We run PBE+D3(BJ) calculations in GPAW on 8 films that contain gallium and collect their band gap and electron affinity in the table below. The structures we start from come out of an earlier relaxation with PBE, not with the method used here.

| crystal | crystal structure | film | band gap (eV) | electron affinity (eV) |
|---|---|---|---|---|
| Ga3In2P5(100) | Imm2 | 4.0 Å | 1.9 | 3.71 |
| GaP(10-10) | wurtzite | 13.4 Å | 1.4 | 3.78 |
| AlGaO3(100) | C2/m | 11.8 Å | 3.0 | 3.83 |
| GaIn2P3(100) | I-4m2 | 4.1 Å | 1.5 | 3.87 |
| GaBAs2(11-20) | R3m | 7.5 Å | 0.7 | 4.18 |
| GaN(110) | zinc blende | 9.6 Å | 1.5 | 4.26 |
| GaAlP2(11-20) | P3m1 | 5.8 Å | 1.2 | 4.56 |
| Al2GaP3(010) | Cc | 5.8 Å | 0.5 | 5.13 |

Electron affinity and band gap tend to pull in opposite directions here: a larger electron affinity usually comes with a smaller band gap. Take GaIn2P3(100) and GaP(10-10). The electron affinity of GaIn2P3(100) is larger, 3.87 eV against 3.78 eV, but its band gap, 1.5 eV, is larger than that of GaP(10-10), 1.4 eV. The electron affinity runs from 3.71 eV for Ga3In2P5(100) up to 5.13 eV for Al2GaP3(010).